# Calculated mean nearest-neighbour distance, density of states near the Fermi level and elastic constant C33 of crystals that contain barium

For 10 crystals that contain barium, I calculated the mean nearest-neighbour distance, density of states near the Fermi level and elastic constant C33 with PBEsol as implemented in SIESTA. The results are collected in the following table.

| crystal | mean nearest-neighbour distance (Å) | DOS within 0.2 eV of the Fermi level (states/eV per atom) | C33 (GPa) |
|---|---|---|---|
| Ba2Mg (I4/mcm) | 3.652 | 1.12 | 25.82 |
| BaPbP (P-6m2) | 3.091 | 0.38 | 44.97 |
| BaNa2BrN (P4/mmm) | 2.652 | 0.31 | 75.64 |
| BaNa2IN (P4/mmm) | 2.713 | 0.30 | 77.30 |
| BaNa2NCl (P4/mmm) | 2.614 | 0.27 | 77.12 |
| Ba2ZrTaO6 (P4/mmm) | 2.216 | 0.18 | 351.52 |
| Ba2TiSbS6 (P-3m1) | 2.650 | 0.17 | 93.98 |
| BaMgSi (P4/nmm) | 3.017 | 0.11 | 58.84 |
| BaSrPCl (P4/mmm) | 3.115 | 0.10 | 119.55 |
| BaHg2P2 (P-3m1) | 2.741 | 0.06 | 96.69 |

Looking at the densities of states near the Fermi level and elastic constants C33 together, a higher density of states near the Fermi level is mostly accompanied by a lower elastic constant C33. The tendency does not hold for BaNa2IN and BaMgSi. The density of states near the Fermi level of BaNa2IN is higher (0.30 states/eV per atom, against 0.11 states/eV per atom for BaMgSi). Its elastic constant C33 is higher (77.30 GPa, against 58.84 GPa). In this set, the elastic constant C33 is highest for Ba2ZrTaO6 and lowest for Ba2Mg.